Calculated lattice parameter a and formation energy: crystals of the CsCl type

Here you find 8 crystals of the CsCl type. For each of them, the lattice parameter a and formation energy were calculated with revTPSS in VASP 6.6.1, and the table shows the results.

| crystal | a (Å) | formation energy (eV/atom) |
|---|---|---|
| FePt | 3.02 | -0.05 |
| VRu | 2.98 | -0.24 |
| PtSi | 3.04 | -0.32 |
| MgRh | 3.09 | -0.36 |
| ZrOs | 3.25 | -0.54 |
| AlRu | 2.98 | -0.65 |
| HfOs | 3.22 | -0.70 |
| RuSi | 2.91 | -0.78 |

Of all crystals in the table, FePt has the highest formation energy (-0.05 eV/atom), and RuSi has the lowest formation energy (-0.78 eV/atom). The lattice parameter a does not follow the formation energy in any clear way here.